Below are the maximum gap near the Fermi level and distance to the site's neighbours of 7 point defects in crystals that contain indium. They come from PBEsol calculations in the unnamed code.

| crystal | crystal structure | defect | max. gap near the Fermi level (eV) | mean distance to neighbours (Å) |
|---|---|---|---|---|
| Ga7InP8 | I-4m2 | As-doped, cell of 32 atoms | 1.28 | 2.44 |
| InAgS2 | I-42d | Zn-doped, cell of 32 atoms | 0.35 | 2.33 |
| La2ScInO6 | P2_1/c | Zr-doped, cell of 40 atoms | 3.94 | 2.10 |
| GaIn2AsP2 | Cm | Cd-doped, cell of 36 atoms | 0.36 | 2.54 |
| KInP2S7 | C2 | Si-doped, cell of 33 atoms | 1.88 | 2.14 |
| InP | zinc blende | Be-doped, cell of 32 atoms | 0.78 | 2.22 |
| AlGaInSb3 | Cm | Si-doped, cell of 36 atoms | 0.34 | 2.50 |

- A trend links the two properties. When the maximum gap near the Fermi level is larger, the distance to the site's neighbours is usually smaller.
- Compare As-doped Ga7InP8 with Zn-doped InAgS2. The maximum gap near the Fermi level of As-doped Ga7InP8 is larger, at 1.28 eV against 0.35 eV. But its distance to the site's neighbours is larger, at 2.44 Å against 2.33 Å.
- The largest distance to the site's neighbours in the table belongs to Cd-doped GaIn2AsP2 (2.54 Å). The smallest distance to the site's neighbours belongs to Zr-doped La2ScInO6 (2.10 Å).
- The 3 crystals that contain gallium have a mean distance to the site's neighbours of 2.49 Å. The others have a mean of 2.20 Å.